## Lattice parameter a and density for crystals with the cubic perovskite structure

VASP calculations with PBE give the lattice parameter a and density listed here for 6 crystals with the cubic perovskite structure. The atomic mass column is taken from the chemical formula alone.

| crystal | mean atomic mass (u) | a (Å) | density (g/cm³) |
|---|---|---|---|
| HoAlTe3 | 115 | 5.32 | 6.34 |
| YHfF3 | 65 | 4.40 | 6.30 |
| DyMgSb3 | 110 | 5.75 | 4.81 |
| CsBH3 | 29 | 3.79 | 4.49 |
| NaFeCl3 | 37 | 4.89 | 2.63 |
| CaScSi3 | 34 | 4.99 | 2.26 |

Crystals with a larger lattice parameter a mostly have a higher mean atomic mass as well. Compare CaScSi3 and YHfF3: the lattice parameter a is larger for CaScSi3 (4.99 Å, against 4.40 Å), but the mean atomic mass is lower (34 u, against 65 u).